Listed below are 11 crystals of four elements with their minimum direct gaps, as obtained from PBEsol0 calculations in VASP. The geometries are those obtained from an earlier relaxation with PBEsol. Unlike the other columns, the mean atomic mass is determined by the composition alone and does not come from the calculations.

```
crystal     structure  minimum direct gap (eV)  mean atomic mass (u)
ScGaIn2N4       P-42m                    3.071                 50.04
Ba2HfTiO6        P4mm                    4.779                 59.70
ZrTiPb2O6        I4mm                    4.378                 64.95
ScGaB2N4        P-42m                    4.576                 24.04
Sr2TiSnO6      P4/mmm                    4.489                 43.78
In5SbAs2P2      I-4m2                    0.966                 90.77
Sr2TiPbO6      P4/mmm                    3.091                 52.63
Ba2ScNbO6       Fm-3m                    4.967                 50.85
TiGe2SnO6      P4/mmm                    3.796                 40.78
Sc2CdSnO6       P-6m2                    0.589                 41.70
ZrTiPb2O6        P4mm                    4.055                 64.95
```

From these values, no systematic dependence of the minimum direct gap on the mean atomic mass can be identified. Among the listed crystals, the minimum direct gap of Ba2ScNbO6 is largest and that of Sc2CdSnO6 is smallest, with 4.967 eV and 0.589 eV respectively.